# Crystals of space group P4/mmm: mean nearest-neighbour distance, transverse speed of sound, elastic constant C11 and shear modulus

Here are 10 crystals of space group P4/mmm. For each I give the mean nearest-neighbour distance, transverse speed of sound, elastic constant C11 and shear modulus as I calculated them at the MACE-MPA-0 level with MACE 0.3.16.

| crystal | mean nearest-neighbour distance (Å) | transverse speed of sound (km/s) | C11 (GPa) | shear modulus (GPa) |
|---|---|---|---|---|
| HfIr | 2.8409 | 1.50 | 183.6 | 39.7 |
| Al2Pt9Ge | 2.7639 | 2.07 | 297.0 | 73.1 |
| NiW | 2.6497 | 2.46 | 462.6 | 91.1 |
| Ti4NiRu5 | 2.6214 | 3.23 | 358.6 | 92.1 |
| Ti4CuPd | 2.6094 | 1.90 | 130.3 | 19.6 |
| SrCdO2 | 2.4925 | 3.04 | 169.9 | 57.1 |
| ZrHfCN | 2.3045 | 4.32 | 537.7 | 187.4 |
| Sr2TaRuO6 | 2.1373 | 3.09 | 285.0 | 65.8 |
| KLaTiRuO6 | 2.1315 | 3.61 | 256.4 | 73.4 |
| Mg5HgO6 | 2.1006 | 3.57 | 272.3 | 68.0 |

The shear modulus ranges from 19.6 GPa for Ti4CuPd up to 187.4 GPa for ZrHfCN. There is a loose tendency for crystals with a higher elastic constant C11 to have a higher shear modulus too. An exception I noticed is Sr2TaRuO6: its elastic constant C11 of 285.0 GPa is above the 256.4 GPa of KLaTiRuO6, but its shear modulus, 65.8 GPa, is lower than the 73.4 GPa I get for KLaTiRuO6.